**Results for films with (110) faces that contain arsenic: electron affinity and band gap**

We calculated the electron affinity and band gap of 6 films with (110) faces that contain arsenic with LDA, using PySCF. The results are collected in the table. Before these calculations, all structures were relaxed with PBE.

```
crystal	crystal structure	film	electron affinity (eV)	band gap (eV)
Ga5Sb2As3(110)	–	10 Å, Sb at the surface	4.35	0.27
Ga5As3P2(110)	–	10 Å, P at the surface	4.45	0.81
AlInSbAs(110)	P222_1	13.1 Å	4.30	0.79
GaAs(110)	–	10 Å, As at the surface	4.23	0.78
BAs(110)	zinc blende	10.2 Å	4.85	0.48
InAs(110)	zinc blende	8.8 Å	4.30	0.71
```

Sorting the crystals by band gap does not bring the electron affinity into any recognisable order.